Below are 13 films that contain tellurium. The columns give their band gap, electron affinity and ionisation energy. These values come from r2SCAN calculations in GPAW.

| crystal | crystal structure | film | band gap (eV) | electron affinity (eV) | ionisation energy (eV) |
|---|---|---|---|---|---|
| GeTe(11-20) | R3m | 6.3 Å | 0.79 | 4.3 | 5.11 |
| Cd4TeSeS2(010) | Cm | 10.7 Å | 1.78 | 4.1 | 5.88 |
| ZnCd2Te2Se(010) | Imm2 | 6.6 Å | 1.51 | 3.9 | 5.40 |
| MgCdHgTe3(010) | Imm2 | 6.9 Å | 1.71 | 3.7 | 5.45 |
| TiRuTe(110) | half-Heusler | 10.7 Å | 0.39 | 3.7 | 4.08 |
| MgCdTe2(11-20) | R3m | 11.4 Å | 2.26 | 3.5 | 5.79 |
| HgCdTe2(11-20) | R3m | 4.7 Å | 1.93 | 3.5 | 5.42 |
| Zn2TeSe(11-20) | R3m | 8.3 Å | 2.22 | 3.5 | 5.69 |
| MgZn2Te3(11-20) | P3m1 | 6.5 Å | 2.18 | 3.4 | 5.62 |
| Pb2TeS(11-20) | R-3m | 8.9 Å | 1.42 | 3.4 | 4.84 |
| Zn5Te4Se(010) | Cm | 8.5 Å | 2.32 | 3.2 | 5.54 |
| SrCaTe2(001) | – | 13 Å, Ca at the surface | 2.30 | 2.8 | 5.13 |
| KNaTe(001) | Pnma | 9.2 Å | 2.35 | 1.2 | 3.58 |

Crystals with a larger electron affinity mostly have a smaller band gap. This is a tendency, not a strict rule. Compare Cd4TeSeS2(010) with Pb2TeS(11-20). The electron affinity is larger for Cd4TeSeS2(010), at 4.1 eV against 3.4 eV. The band gap of Cd4TeSeS2(010), 1.78 eV, is nevertheless larger than that of Pb2TeS(11-20), 1.42 eV. The electron affinity ranges from 1.2 eV to 4.3 eV. The low end is KNaTe(001). The high end is GeTe(11-20).